Below are 9 crystals of four elements. For each one the table gives the Young's modulus, longitudinal speed of sound, Debye temperature and minimum direct gap, as calculated with PBEsol in VASP.

| crystal | structure | Young's modulus (GPa) | longitudinal speed of sound (km/s) | elastic Debye temperature (K) | minimum direct gap (eV) |
|---|---|---|---|---|---|
| Mg2Cd4Te5Se | Pmm2 | 35.99 | 3.4 | 169 | 1.048 |
| GaInCu2Te4 | I-4 | 61.14 | 3.7 | 215 | 0.211 |
| Ga3AsP2O12 | C2 | 59.71 | 4.3 | 355 | 3.808 |
| BeCd2SeS2 | Imm2 | 66.36 | 4.6 | 273 | 1.538 |
| Cu2HgSiS4 | I-42m | 81.00 | 4.8 | 299 | 0.501 |
| LaSc2S4Br | P4/mmm | 41.53 | 4.9 | 239 | 0.678 |
| Al2InSbP2 | Imm2 | 87.99 | 5.3 | 335 | 0.244 |
| Sr2TiPbO6 | Fm-3m | 190.29 | 6.2 | 470 | 2.002 |
| LuScInN3 | Imm2 | 294.91 | 6.4 | 536 | 1.460 |

In most cases, the crystals with a higher longitudinal speed of sound also show a higher Young's modulus. Counterexample: LaSc2S4Br, longitudinal speed of sound 4.9 km/s, Young's modulus 41.53 GPa, against GaInCu2Te4, longitudinal speed of sound 3.7 km/s, Young's modulus 61.14 GPa. The longitudinal speed of sound is higher for LaSc2S4Br, the Young's modulus lower. The highest longitudinal speed of sound in the table belongs to LuScInN3 (6.4 km/s). The lowest longitudinal speed of sound belongs to Mg2Cd4Te5Se (3.4 km/s). These results do not show which of the crystals can be made, and some of them have only ever existed on paper.